# The formation energy and maximum atomic spin moment of crystals that contain platinum

We calculated the formation energy and maximum atomic spin moment of 16 crystals that contain platinum. The method was PBEsol, and the program was Quantum ESPRESSO. The results fill the table below. The mean atomic mass is not a calculated result. It follows directly from each formula.

| crystal | structure | formation energy (eV/atom) | mean atomic mass (u) | max. spin moment of an atom (μB) |
|---|---|---|---|---|
| NiPt2 | fluorite | 0.280 | 150 | 0.9 |
| Co3Cu2Pt | Cmmm | 0.200 | 83 | 1.7 |
| CoNi2PdPt | Pc | 0.033 | 96 | 1.9 |
| CoNiPt2 | P3m1 | 0.014 | 127 | 2.0 |
| Fe2Co2NiPt | P4mm | −0.002 | 81 | 2.7 |
| CoNi12PdPt2 | Fmm2 | −0.005 | 79 | 2.0 |
| Ni2PdPt2 | Cm | −0.027 | 123 | 0.8 |
| Mn2CoNi12Pt | I4/mmm | −0.040 | 67 | 3.1 |
| Mg2Co3Pt3C2 | P-4m2 | −0.057 | 83 | 1.1 |
| Fe3Ni5PdPt3 | Pmmm | −0.112 | 96 | 3.1 |
| FeCoNi4Pt6 | I4/mmm | −0.121 | 127 | 3.0 |
| Fe2Co3Cu2Pt7 | P4mm | −0.142 | 127 | 2.9 |
| MnFe2Ni2Pt3 | Cmmm | −0.146 | 109 | 3.2 |
| ZrCo6Pt4Si2 | P-6m2 | −0.275 | 99 | 1.4 |
| CoPtRu6Si8 | Pm | −0.636 | 68 | 0.5 |
| CoPtRu2Si4 | Pm | −0.657 | 71 | 0.2 |

Knowing the mean atomic mass of a crystal in this table tells you little about its maximum atomic spin moment. 5 crystals in the table contain iron. Their mean maximum atomic spin moment is 3.0 μB. For the rest, it is 1.4 μB. Compare Mn2CoNi12Pt and CoPtRu6Si8. Their mean atomic mass barely differs: 67 u against 68 u. Their maximum atomic spin moment does: 3.1 μB against 0.5 μB.